Electron affinity and band gap in films that contain tellurium

Here we compare 14 films that contain tellurium. We calculate their electron affinity and band gap with r2SCAN, using VASP 6.6.1.

| crystal | crystal structure | film | electron affinity (eV) | band gap (eV) |
|---|---|---|---|---|
| RhAsTe(001) | P2_13 | 12.3 Å | 4.7 | 0.225 |
| ZrGeTe4(110) | Cmc2_1 | 7.7 Å | 4.3 | 0.555 |
| Mg2Cd2HgTeSe4(100) | C2 | 4.8 Å | 4.3 | 1.634 |
| ZnHg2TeS2(100) | Imm2 | 8.6 Å | 4.3 | 1.490 |
| GeTe(11-20) | R3m | 8.4 Å | 4.1 | 0.812 |
| GaHgSbTe(11-20) | R3m | 4.4 Å | 3.9 | 1.401 |
| Sc2Ge2Te4Se(010) | Cm | 5.8 Å | 3.6 | 1.614 |
| Sn3TeSe2(11-20) | P-3m1 | 4.4 Å | 3.6 | 1.296 |
| Zn4TeSe2S(100) | I-42m | 5.7 Å | 3.6 | 2.532 |
| Mg4HgTe5(100) | I-4 | 5.1 Å | 3.6 | 2.290 |
| ZnTe(110) | zinc blende | 8.7 Å | 3.1 | 2.330 |
| Zn3TeSeS(100) | Imm2 | 4.0 Å | 3.1 | 2.365 |
| KNaTe(001) | Pnma | 18.5 Å | 1.2 | 2.409 |
| K2Te(111) | antifluorite | 14.3 Å | 1.1 | 2.546 |

- On the whole, the crystals with the larger electron affinity have the smaller band gap.
- Compare Mg2Cd2HgTeSe4(100) and Sn3TeSe2(11-20). The electron affinity of Mg2Cd2HgTeSe4(100) is larger, 4.3 eV against 3.6 eV, but its band gap is larger: 1.634 eV against 1.296 eV.
- Compare also Zn4TeSe2S(100) and ZnTe(110): the electron affinity is 3.6 eV for Zn4TeSe2S(100) and 3.1 eV for ZnTe(110), so Zn4TeSe2S(100) has the larger electron affinity. The band gap, however, is larger for Zn4TeSe2S(100) (2.532 eV) than for ZnTe(110) (2.330 eV).
- On average, the band gap is 0.994 eV for the 3 crystals that contain germanium and 1.865 eV for the others.
- K2Te(111) has the largest band gap in the table, 2.546 eV, and RhAsTe(001) has the smallest band gap, 0.225 eV.